Calculated band gap, formation energy, effective electron mass and volume per atom for crystals that contain gallium

The table lists the band gap, formation energy, effective electron mass and volume per atom of 18 crystals that contain gallium, calculated with PBEsol in VASP 6.6.1.

```
crystal         structure  band gap (eV)  formation energy (eV/atom)  electron mass (mₑ)  volume per atom (Å³)
GaInAg2O4            P2/c            0.4                       −1.20               0.306                  13.2
YGa5N6              P-3m1            0.5                       −0.38               0.247                  10.2
Al2GaIn2As5          Imm2            0.5                       −0.31               0.043                  24.8
AlGa5As6               R3            0.6                       −0.32               0.048                  22.7
Ba2Ga2HgO6           R-3m            0.6                       −1.77               0.209                  17.0
Al3GaAg4Te4Se4         C2            0.7                       −0.39               0.093                  26.9
GaIn2P3                Cm            0.7                       −0.25               0.067                  23.5
Sc2AlGaN4              Cm            0.9                       −1.36               0.384                  10.1
Sc2GaAsN4              Pm            1.2                       −0.89               0.466                  13.1
Y3Al2GaIn2N8           Cm            1.3                       −0.88               0.492                  11.9
Ga2CdS4            spinel            1.4                       −0.61               0.114                  19.9
Al3Ga3PN5              P1            1.6                       −0.82               0.210                  12.2
KGaSe2              I-42d            1.7                       −0.90               0.261                  28.4
Al2Ga9InN12          P31m            2.0                       −0.72               0.183                  11.5
Sc4AlGa3N8           P3m1            2.3                       −1.25               0.292                  12.6
AlGa2N3            P6_3mc            2.5                       −0.92               0.216                  11.1
Sc2Al4GaInO12          P1            3.5                       −2.88               0.378                  11.1
AlGaPbO4               Cc            3.7                       −2.13               1.031                  14.6
```

In most pairs of crystals, the one with the larger effective electron mass has the lower formation energy. Y3Al2GaIn2N8 and Ba2Ga2HgO6 go against this tendency: Y3Al2GaIn2N8 has the larger effective electron mass (0.492 mₑ against 0.209 mₑ), yet its formation energy is higher (−0.88 eV/atom against −1.77 eV/atom). The mean effective electron mass is 0.481 mₑ for the 4 crystals that contain oxygen and 0.223 mₑ for all others. Sc2AlGaN4 and Sc2Al4GaInO12 match closely in effective electron mass, 0.384 mₑ against 0.378 mₑ, but not in formation energy, −1.36 eV/atom against −2.88 eV/atom. Al2GaIn2As5 shows the smallest effective electron mass, 0.043 mₑ, and AlGaPbO4 the largest, 1.031 mₑ.

Whether every one of these crystals can be made remains open, since calculations of this kind do not show it. Some exist only on paper.